Calculated lattice parameters a for crystals of space group P3m1

The following table holds calculated values of the lattice parameters a for 15 crystals of space group P3m1. The calculations were done with rev-vdW-DF2 in VASP 6.6.1. No calculation was needed for the mean atomic mass, since it follows from the formula.

```
crystal     mean atomic mass (u)  a (Å)
WMo2S6                      63.1   3.17
HfCdGe2O5                   57.4   3.30
BePbS2                      70.1   3.62
ZrHfWSe6                   103.0   3.62
Nb2Sn2SeS7                  60.6   3.48
Si3Ge3Sn2                   67.4   4.13
Zr2HfVO8                    45.0   3.20
Mo4Te3Se5                   96.8   3.39
WSn2Se4S2                   89.0   3.65
Ga3In5Te8                  112.8   4.25
TiCuGe2O5                   37.4   3.06
TaNbTe3S                   114.8   3.57
ZrSn2Se3S3                  73.5   3.74
NbSnSe2S2                   72.3   3.60
Ge2BiAsTe5                 118.6   4.23
```

The lattice parameter a ranges from 3.06 Å for TiCuGe2O5 to 4.25 Å for Ga3In5Te8. Where the lattice parameter a is larger, the mean atomic mass is mostly higher too. Against this tendency, Si3Ge3Sn2 has a larger lattice parameter a than TaNbTe3S (4.13 Å against 3.57 Å) and still a lower mean atomic mass (67.4 u against 114.8 u). TaNbTe3S and NbSnSe2S2 have nearly the same lattice parameter a (3.57 Å and 3.60 Å), but clearly different mean atomic masses: 114.8 u and 72.3 u. The mean lattice parameter a is 3.19 Å among the 3 crystals that contain oxygen and 3.70 Å among the others.

Calculations of this kind do not show whether all of these crystals can be made, and some of them exist only on paper.